Volume per atom, Poisson's ratio and longitudinal speed of sound of crystals that contain selenium

We calculated the volume per atom, Poisson's ratio and longitudinal speed of sound of 13 crystals that contain selenium with PET-OMAD-S, using UPET. The results are shown in the table below.

```
crystal,volume per atom (Å³),Poisson's ratio,longitudinal speed of sound (km/s)
Zr3HfSi4Se2S2 (I4mm),17.184,0.236,5.9
Ga2CuPSeS (C222_1),19.891,0.303,5.1
Ga4Cu2P2Se3S (C2),20.428,0.301,4.9
Ge3SnSe2S6 (R-3m),20.526,0.233,4.4
Mg3Zn2HgSe2S4 (Cm),22.865,0.402,4.2
MgCdTeSe (P4/mmm),24.091,0.294,4.1
Ge3SnSe4 (C2/m),22.633,0.270,3.9
Zn5CdTe3Se3 (Cm),26.082,0.311,3.9
Ba4Se3S (Pm-3m),34.497,0.273,3.7
CdPtTeSe (P4/mmm),21.677,0.368,3.7
Cd3Hg3TeSe2S3 (P31m),27.620,0.379,3.3
Hg2SeS (R3m),27.036,0.379,3.0
Na3AsSe4 (I-43m),24.231,0.379,2.8
```

The crystal with the highest longitudinal speed of sound is Zr3HfSi4Se2S2 (5.9 km/s), and the one with the lowest longitudinal speed of sound is Na3AsSe4 (2.8 km/s). As a rule, crystals with a larger volume per atom have a lower longitudinal speed of sound, though the rule does not hold in every case.

Ba4Se3S does not follow this pattern. Its volume per atom of 34.497 Å³ is larger than the 24.231 Å³ of Na3AsSe4, yet its longitudinal speed of sound, 3.7 km/s, is higher than that of Na3AsSe4 (2.8 km/s). Looking only at the volume per atom, we could hardly tell MgCdTeSe (24.091 Å³) from Na3AsSe4 (24.231 Å³). Their longitudinal speed of sound, however, is clearly different, with 4.1 km/s for MgCdTeSe and 2.8 km/s for Na3AsSe4.